**Density and volume per atom of crystals that contain indium**

The table lists the density and volume per atom of 15 crystals that contain indium. All values were calculated with PBEsol in VASP.

| crystal | density (g/cm³) | volume per atom (Å³) |
|---|---|---|
| Al3Ga2InP6 (Pm) | 3.422 | 21.073 |
| Al7InN8 (Pm) | 3.918 | 11.012 |
| LiInS (P4/mmm) | 4.027 | 21.142 |
| AlIn3P4 (Pmm2) | 4.282 | 24.014 |
| Sc3InO6 (R-3) | 4.827 | 11.891 |
| In3AsP2 (Pmm2) | 5.064 | 26.303 |
| Ga6InAs7 (R3m) | 5.348 | 23.458 |
| YSc3AlInAs6 (Pmm2) | 5.378 | 20.974 |
| Y2ScInO6 (R3) | 5.498 | 13.095 |
| MgIn2 (I4/mmm) | 5.972 | 23.537 |
| GaInBN3 (P3m1) | 6.095 | 10.778 |
| Ga2InN3 (P2_1/m) | 6.555 | 12.510 |
| NbInTe2O2 (P2_1) | 6.663 | 20.556 |
| Sc2GaIn2N5 (C2/m) | 6.667 | 11.440 |
| La3In4Ge (I4/mcm) | 7.201 | 27.344 |

The density ranged from 3.422 g/cm³ for Al3Ga2InP6 to 7.201 g/cm³ for La3In4Ge. The density and the volume per atom showed no clear relation in this table. Densities were computed from two quantities: the mean atomic mass in u and the volume per atom in Å³. Dividing the first by the second and multiplying by 1.6605 gave the density in g/cm³. NbInTe2O2 and Sc2GaIn2N5 showed that a similar density (6.663 g/cm³ against 6.667 g/cm³) need not mean a similar volume per atom: they had 20.556 Å³ and 11.440 Å³.